# Substitution energy, density of states near the Fermi level and distance to the site's neighbours in hafnium-doped crystals

Using the unnamed code and r2SCAN, I worked out the substitution energy, density of states near the Fermi level and distance to the site's neighbours of 9 hafnium-doped crystals. The results are gathered in the table.

```
crystal    crystal structure                      defect  substitution energy (eV)  DOS within 0.4 eV of the Fermi level (states/eV per atom)  mean distance to neighbours (Å)
Nb3Si                  Pm-3n  Hf-doped, cell of 32 atoms                     0.379                                                      1.019                            2.993
ZrOs2               P6_3/mmc  Hf-doped, cell of 36 atoms                     0.010                                                      0.851                            3.083
TiSe               NiAs type  Hf-doped, cell of 36 atoms                     0.189                                                      0.655                            2.653
AlNi               CsCl type  Hf-doped, cell of 32 atoms                     3.068                                                      0.520                            2.686
TiAu2                 I4/mmm  Hf-doped, cell of 27 atoms                    -0.393                                                      0.487                            2.847
Ta3Nb2VC3               P3m1  Hf-doped, cell of 36 atoms                    -0.102                                                      0.367                            2.242
NiSi2               fluorite  Hf-doped, cell of 24 atoms                     3.017                                                      0.355                            2.607
TiNb3N4                P-6m2  Hf-doped, cell of 32 atoms                     0.239                                                      0.333                            2.221
TiTaC2                  Pmmn  Hf-doped, cell of 32 atoms                     0.122                                                      0.282                            2.243
```

Crystals with a higher density of states near the Fermi level mostly turn out to have a larger distance to the site's neighbours as well. The rule does not hold for Hf-doped TiSe compared with Hf-doped TiAu2. Its density of states near the Fermi level is higher (0.655 states/eV per atom versus 0.487 states/eV per atom), but its distance to the site's neighbours is smaller (2.653 Å versus 2.847 Å). If I sort the table by distance to the site's neighbours, Hf-doped ZrOs2 comes out on top at 3.083 Å and Hf-doped TiNb3N4 at the bottom at 2.221 Å.

Each defect is neutral, and its energy is given for atoms exchanged with the pure elements.